### Crystals that contain lithium, calculated c-axis product of resistivity and mean free path and volume per atom

The table below lists c-axis product of resistivity and mean free path and volume per atom for 10 crystals that contain lithium, calculated with r2SCAN in the unnamed plane-wave code.

| crystal | structure | c-axis product of resistivity and mean free path (×10⁻¹⁶ Ω m²) | volume per atom (Å³) |
|---|---|---|---|
| LiO | P4_2/mmc | 5.4 | 10.3 |
| LiCd2P2 | I4/mmm | 7.3 | 21.0 |
| LiAg | WC type | 10.8 | 16.3 |
| Na2Li | I4/mcm | 12.5 | 32.9 |
| LiTi2 | I4/mmm | 14.0 | 18.5 |
| Li3Ga2 | R-3m | 17.6 | 14.9 |
| LiHf2 | I4/mmm | 18.6 | 20.9 |
| Li2YB2C | I4/mmm | 32.4 | 12.9 |
| LiPt | WC type | 33.5 | 13.6 |
| LiLaSi3 | I4mm | 70.7 | 18.8 |

The largest c-axis product of resistivity and mean free path in the table belongs to LiLaSi3 at 70.7 ×10⁻¹⁶ Ω m², the smallest to LiO at 5.4 ×10⁻¹⁶ Ω m². Knowing c-axis product of resistivity and mean free path gives no clear indication of volume per atom for these crystals.